Here we compare 14 films with (010) faces by their work function and density of states near the Fermi level. All values come from calculations with LDA in GPAW. A relaxation with PBEsol precedes these calculations and supplies the structures.

| crystal | crystal structure | film | work function (eV) | DOS within 0.2 eV of the Fermi level (states/eV per atom) |
|---|---|---|---|---|
| CaSn(010) | Cmcm | 17.2 Å | 2.778 | 0.48 |
| ZrTiSi2(010) | Pmn2_1 | 13.4 Å | 2.919 | 0.56 |
| Li2Ga(010) | Cmcm | 18.7 Å | 3.692 | 0.35 |
| Ti3MoCN(010) | Imm2 | 4.2 Å | 3.764 | 0.82 |
| TiTaSi2(010) | – | 8 Å, Ta at the surface | 4.207 | 0.72 |
| TiTaAl4(010) | Amm2 | 3.9 Å | 4.381 | 0.72 |
| Mo2C(010) | Pbcn | 9.0 Å | 4.466 | 0.71 |
| HfTa3(010) | Cmmm | 9.5 Å | 4.640 | 1.55 |
| TiSi2(010) | Fddd | 6.1 Å | 4.905 | 0.61 |
| Nb2WMo(010) | Cmmm | 6.8 Å | 4.918 | 1.09 |
| WMo2(010) | – | 9 Å, Mo at the surface | 4.951 | 0.94 |
| PdPtSiGe(010) | P2_1/m | 5.4 Å | 4.969 | 0.47 |
| TiIrSi2(010) | P2_1/m | 8.0 Å | 4.996 | 0.62 |
| NiAs2(010) | Pnnm | 11.5 Å | 5.080 | 0.48 |

Across the table, the work function and the density of states near the Fermi level vary without any evident connection. The 3 crystals that contain tantalum have a mean density of states near the Fermi level of 1.00 states/eV per atom, the others a mean of 0.65 states/eV per atom.

The lowest density of states near the Fermi level belongs to Li2Ga(010) (0.35 states/eV per atom), the highest density of states near the Fermi level to HfTa3(010) (1.55 states/eV per atom). Nb2WMo(010) and PdPtSiGe(010) have nearly the same work function (4.918 eV and 4.969 eV) but clearly different densities of states near the Fermi level (1.09 states/eV per atom and 0.47 states/eV per atom).